# Crystals of space group Cmcm: density of states near the Fermi level, mean nearest-neighbour distance, Fermi velocity and density

The table below lists density of states near the Fermi level, mean nearest-neighbour distance, Fermi velocity and density for 9 crystals of space group Cmcm. All values were calculated with PBE in SIESTA 5.4.2.

| crystal | DOS within 0.2 eV of the Fermi level (states/eV per atom) | mean nearest-neighbour distance (Å) | mean Fermi velocity (×10⁵ m/s) | density (g/cm³) |
|---|---|---|---|---|
| VB | 0.3 | 2.02 | 3.88 | 5.606 |
| CaGa | 0.5 | 2.93 | 5.18 | 3.470 |
| NbB | 0.2 | 2.15 | 5.87 | 7.492 |
| LaPd | 0.8 | 3.07 | 4.76 | 7.891 |
| TaB | 0.2 | 2.15 | 6.58 | 13.995 |
| CaSi | 0.5 | 2.77 | 3.81 | 2.378 |
| LaPt | 0.8 | 3.06 | 5.27 | 10.926 |
| SrBi | 0.8 | 3.45 | 4.23 | 6.499 |
| SrPb | 0.4 | 3.33 | 5.33 | 6.544 |

The density ranges from 2.378 g/cm³ for CaSi to 13.995 g/cm³ for TaB. Crystals with a higher density mostly have a higher Fermi velocity as well. It is a tendency, not a strict rule. LaPd and SrPb go against this. LaPd has the higher density, 7.891 g/cm³ against 6.544 g/cm³. Yet its Fermi velocity is lower, 4.76 ×10⁵ m/s against 5.33 ×10⁵ m/s. In the series VB 5.606 g/cm³, NbB 7.492 g/cm³, TaB 13.995 g/cm³, one element moves down its group. Each step raises the density.